I used SevenNet 0.13.0 with SevenNet-0 to calculate the elastic constant C44 and shear modulus of 11 crystals of two elements. The table collects the results.

| crystal | structure | C44 (GPa) | shear modulus (GPa) |
|---|---|---|---|
| TaN | I4_1md | 136.83 | 148 |
| Co2Rh | P-3m1 | 58.18 | 69 |
| Ni2Mo | P6_3/mmc | 49.41 | 69 |
| Hf2P | P-62m | 67.04 | 52 |
| YP | rock salt | 34.11 | 45 |
| NbC | zinc blende | 38.69 | 39 |
| SiGe | zinc blende | 34.03 | 31 |
| TiZn3 | Cu3Au type | 22.07 | 24 |
| TiC | zinc blende | 6.27 | 10 |
| Ga2Au | antifluorite | 14.65 | 9 |
| PdSe2 | Pa-3 | 4.32 | 5 |

The shear modulus tends to grow with the elastic constant C44, with some exceptions. One deviation concerns Hf2P and Ni2Mo: with 67.04 GPa against 49.41 GPa, Hf2P has the higher elastic constant C44, yet its shear modulus, 52 GPa, is lower than the 69 GPa of Ni2Mo. Of the crystals listed, TaN has the highest shear modulus (148 GPa) and PdSe2 the lowest shear modulus (5 GPa).